Calculated mean nearest-neighbour distance, formation energy and density for crystals of space group P-3m1

For 12 crystals of space group P-3m1, mean nearest-neighbour distance, formation energy and density were calculated with PET-MAD-S 1.6, using UPET. The table gives the results. The mean atomic mass is not a calculated result. It follows from the formula.

```
crystal,mean atomic mass (u),mean nearest-neighbour distance (Å),formation energy (eV/atom),density (g/cm³)
Ca2SF2,30.04,2.442,-3.5355,2.88
Ag2PtF6,58.31,2.084,-1.4577,7.54
Ca3P2,36.44,2.874,-1.3214,2.29
HfTa2C3,96.07,2.247,-0.8853,13.86
BaSrMg4Bi4,115.81,3.077,-0.7895,5.74
Pb3TeS2,135.55,3.047,-0.6249,7.66
TiAlMoC,45.70,2.272,-0.5115,5.59
CaAl2Ge2,47.86,2.637,-0.4834,3.69
HfRu2N3,70.44,2.157,-0.3604,11.52
AuPdSn2,135.20,2.769,-0.3059,10.49
CuAuPd2Sn2,118.46,2.732,-0.2106,11.43
Au2Ge2Te5,130.80,2.900,-0.0034,8.44
```

Mostly, the density is higher in crystals whose mean atomic mass is higher. The tendency does not always hold. For Pb3TeS2, the mean atomic mass is higher than for HfTa2C3 (135.55 u against 96.07 u), and still its density is lower (7.66 g/cm³ against 13.86 g/cm³). Why is Pb3TeS2 less dense than HfTa2C3 when its atoms are heavier? Its volume per atom is 29.39 Å³, against 11.51 Å³. Density is mean atomic mass divided by volume per atom, so the extra room accounts for it. Also against the tendency: Au2Ge2Te5 has a higher mean atomic mass than HfRu2N3 (130.80 u and 70.44 u), while its density is lower (8.44 g/cm³ and 11.52 g/cm³). Volume per atom decides it. For Au2Ge2Te5 it is 25.72 Å³, for HfRu2N3 only 10.15 Å³. Because density is mean atomic mass over volume per atom, Au2Ge2Te5 ends up less dense than HfRu2N3 in spite of its heavier atoms.